## Calculated change in volume per atom and distance to the site's neighbours of point defects in crystals that contain molybdenum

For 14 point defects in crystals that contain molybdenum, change in volume per atom and distance to the site's neighbours were computed at the PET-OMat-S+D3(BJ) level using UPET 0.3.1 and are summarized in the table.

```
crystal,crystal structure,defect,change in volume (%),mean distance to neighbours (Å)
WMo3TeSe7,Cm,"S-doped, cell of 24 atoms",-0.7,2.41
MoTeSe,R3m,"S-doped, cell of 48 atoms",-0.6,2.41
MoS2,P6_3/mmc,"P-doped, +1.5% biaxial strain in the (0001) plane, cell of 24 atoms",-0.6,2.45
Mo2TeSe2S,P3m1,"Br-doped, +1.5% biaxial strain in the (0001) plane, cell of 24 atoms",-0.1,2.60
Mo4SeS7,Cm,14.3% Cl,0.0,2.48
Mo4Se3S5,P3m1,"W-doped, cell of 36 atoms",0.1,2.46
WMoSe3S,P3m1,"Nb-doped, cell of 24 atoms",0.5,2.51
WMoO4,P-6m2,"Nb-doped, cell of 24 atoms",1.1,2.10
WMoTeS3,P3m1,5.56% Bi,1.6,2.83
WMoS4,P-3m1,"Bi-doped, cell of 48 atoms",2.2,2.66
W2Mo2Se3S5,P3m1,"Sb-doped, cell of 36 atoms",2.2,2.61
Mo4Te3S5,Cm,25% Sc,2.5,2.64
WMo3S8,Imm2,"Sb-doped, cell of 24 atoms",3.2,2.53
Mo2SeS3,P3m1,16.7% Sb,3.4,2.85
```

A larger distance to the site's neighbours is mostly accompanied by a larger change in volume per atom. Br-doped Mo2TeSe2S deviates from this trend: its distance to the site's neighbours (2.60 Å) exceeds that of Nb-doped WMoO4 (2.10 Å), yet its change in volume per atom (-0.1 %) is smaller than that of Nb-doped WMoO4 (1.1 %). The distance to the site's neighbours ranges from 2.10 Å for Nb-doped WMoO4 to 2.85 Å for Mo2SeS3 with 16.7% Sb.